## Computed shear modulus, mean nearest-neighbour distance and density for crystals that contain gallium

Using UPET at the PET-OMat-S+D3(BJ) level, we calculated the shear modulus, mean nearest-neighbour distance and density of 9 crystals that contain gallium. The table summarizes the results.

\begin{tabular}{lrrr}
\hline
crystal & shear modulus (GPa) & mean nearest-neighbour distance (Å) & density (g/cm³) \\
\hline
ScAl4Ga2InP8 (Pm) & 33.40 & 2.376 & 3.2 \\
AlGa3Te2Se2 (Cm) & 17.71 & 2.510 & 5.0 \\
Ga4SeS3 (P-6m2) & 22.71 & 2.379 & 4.2 \\
GaSe (P6\_3mc) & 18.25 & 2.465 & 5.0 \\
AlGa4N5 (Cm) & 111.54 & 1.927 & 5.5 \\
GaInSe2 (C2/m) & 15.41 & 2.583 & 5.6 \\
Ga3In3Sb5P (P31m) & 25.04 & 2.589 & 5.5 \\
GaAgBr4 (C2/m) & 9.12 & 2.589 & 5.1 \\
AlGa3Cd2Se8 (C2) & 20.39 & 2.457 & 5.1 \\
\hline
\end{tabular}

The shear modulus spans from 9.12 GPa for GaAgBr4 to 111.54 GPa for AlGa4N5. A higher shear modulus mostly goes with a smaller mean nearest-neighbour distance. The trend does not hold for Ga3In3Sb5P and GaSe. Although the shear modulus of Ga3In3Sb5P is higher (25.04 GPa versus 18.25 GPa), its mean nearest-neighbour distance, 2.589 Å, is larger than that of GaSe, 2.465 Å. Crystals that contain aluminium, 4 in number, average 45.76 GPa in shear modulus, while the rest average 18.11 GPa.